**Crystals of space group Pm that contain selenium: calculated maximum zone-centre phonon frequency without LO shift and lattice parameter b**

The values in this table were calculated, not taken from elsewhere: maximum zone-centre phonon frequency without LO shift and lattice parameter b for 9 crystals of space group Pm that contain selenium, from PET-OMAD-S+D3(BJ) runs in UPET.

| crystal | max. phonon at Γ, no LO shift (cm⁻¹) | b (Å) |
|---|---|---|
| W2Mo2SeS7 | 453.8 | 3.1288 |
| WMoSe2S2 | 431.9 | 3.1746 |
| Mo4TeSe4S3 | 427.8 | 3.2082 |
| Mo4Te3Se2S3 | 405.4 | 3.2582 |
| Mo4Te2Se5S | 395.5 | 3.2703 |
| W2Mo2TeSe7 | 353.9 | 3.2582 |
| MoTeSe | 324.9 | 3.3327 |
| MgZn2CdSe4 | 308.0 | 4.0594 |
| BiSb3Te4Se2 | 171.6 | 4.1459 |

Crystals with a higher maximum zone-centre phonon frequency without LO shift mostly had a smaller lattice parameter b. This did not hold for Mo4Te2Se5S compared with W2Mo2TeSe7. With a higher maximum zone-centre phonon frequency without LO shift of 395.5 cm⁻¹ against 353.9 cm⁻¹, Mo4Te2Se5S still had a larger lattice parameter b, 3.2703 Å against 3.2582 Å.

The smallest lattice parameter b belonged to W2Mo2SeS7 (3.1288 Å) and the largest lattice parameter b to BiSb3Te4Se2 (4.1459 Å). Averaged over the 5 crystals that contain sulfur, the lattice parameter b was 3.2080 Å. For the others the mean was 3.6991 Å.